**Calculated maximum atomic spin moment and gap between filled and empty levels of point defects in crystals that contain nitrogen**

All values below come from r2SCAN+D3(BJ) calculations in VASP and give the maximum atomic spin moment and gap between filled and empty levels of 9 point defects in crystals that contain nitrogen. The geometries are those relaxed beforehand with PBE.

```
crystal,crystal structure,defect,max. spin moment of an atom (μB),gap between filled and empty levels (eV)
Si3N4,P6_3/m,"N interstitial, cell of 29 atoms",0.32,1.31
SiGe5N8,Pm,"Ge vacancy (site 4 of 5), cell of 41 atoms",0.67,0.51
Al2GaN3,P3m1,"Al vacancy (site 2 of 4), cell of 47 atoms",0.51,0.42
Al5GaN6,Cm,"H interstitial, cell of 37 atoms",0.29,0.40
MgZnSi2N4,Pc,"Si vacancy (site 2 of 2), cell of 31 atoms",0.58,0.37
InAlN2,P3m1,"Al vacancy, cell of 35 atoms",0.51,0.11
SiGe4SnN8,P1,"N vacancy (site 2 of 8), cell of 27 atoms",0.18,0.05
Si3Ge3N8,C2,"Al-doped, cell of 28 atoms",0.08,0.00
Si5GeN8,Pm,"Si vacancy (site 2 of 5), cell of 27 atoms",0.74,0.00
```

The largest maximum atomic spin moment belongs to the Si vacancy in Si5GeN8 (0.74 μB), the smallest to Al-doped Si3Ge3N8 (0.08 μB). Sorted by gap between filled and empty levels, the crystals show no clear pattern in maximum atomic spin moment.